Density and volume per atom: results for crystals of space group P-62m

This table holds density and volume per atom for 9 crystals of space group P-62m. The calculations used LAK as implemented in VASP. Mean atomic masses come from the formulas, not from the calculations.

| crystal | density (g/cm³) | volume per atom (Å³) | mean atomic mass (u) |
|---|---|---|---|
| NaO | 2.708 | 11.954 | 19 |
| Zr6FeS2 | 6.454 | 19.078 | 74 |
| Zr6FeTe2 | 7.212 | 21.960 | 95 |
| Pd2Si | 8.986 | 14.841 | 80 |
| TaP | 9.616 | 18.297 | 106 |
| TaAs | 10.343 | 20.539 | 128 |
| TaC | 12.895 | 12.424 | 96 |
| Ta2CN | 13.338 | 12.073 | 97 |
| TaN | 13.862 | 11.677 | 97 |

A higher mean atomic mass tends to go with a higher density. TaAs and TaN break the trend. With 128 u, the mean atomic mass of TaAs is higher than the 97 u of TaN. The density of TaAs is lower, though: 10.343 g/cm³ against 13.862 g/cm³.

TaAs has heavier atoms but is less dense than TaN. The reason is that its atoms take up more room: 20.539 Å³ per atom against 11.677 Å³. Density is mean atomic mass over volume per atom. The density is highest for TaN, with 13.862 g/cm³, and lowest for NaO, with 2.708 g/cm³. Going down the group, the density goes up and down: TaN 13.862 g/cm³, TaP 9.616 g/cm³, TaAs 10.343 g/cm³.